### Minimum direct gap and ionisation energy across a set of films with (110) faces

We start from 9 films with (110) faces. For each of them the table gives the minimum direct gap and ionisation energy, calculated at the PBE level with CP2K.

| crystal | crystal structure | film | minimum direct gap (eV) | ionisation energy (eV) |
|---|---|---|---|---|
| ZrHfO4(110) | I4_1/a | 3.6 Å | 3.83 | 6.314 |
| SiO2(110) | I-4 | 12.5 Å | 3.73 | 8.091 |
| BN(110) | zinc blende | 7.7 Å | 3.06 | 6.687 |
| Mg2As2O7(110) | C2/m | 5.2 Å | 2.98 | 7.680 |
| Ta2O5(110) | Cmmm | 11.0 Å | 2.82 | 6.484 |
| ZnSe(110) | zinc blende | 8.1 Å | 1.84 | 5.787 |
| BAs(110) | zinc blende | 13.5 Å | 1.64 | 4.999 |
| SiGe(110) | zinc blende | 13.9 Å, H-capped | 1.09 | 4.539 |
| InP(110) | zinc blende | 10.5 Å | 1.07 | 5.260 |

The minimum direct gap is largest for ZrHfO4(110), at 3.83 eV, and smallest for InP(110), at 1.07 eV. Compare the ionisation energy with the minimum direct gap: where one is higher, the other is usually larger too. The tendency does not hold for Mg2As2O7(110) and ZrHfO4(110). The ionisation energy of Mg2As2O7(110) is higher, 7.680 eV against 6.314 eV, but its minimum direct gap, 2.98 eV, is smaller than that of ZrHfO4(110), 3.83 eV. Averaged over the 4 crystals that contain oxygen, the minimum direct gap is 3.34 eV. For the remaining crystals the average is 1.74 eV.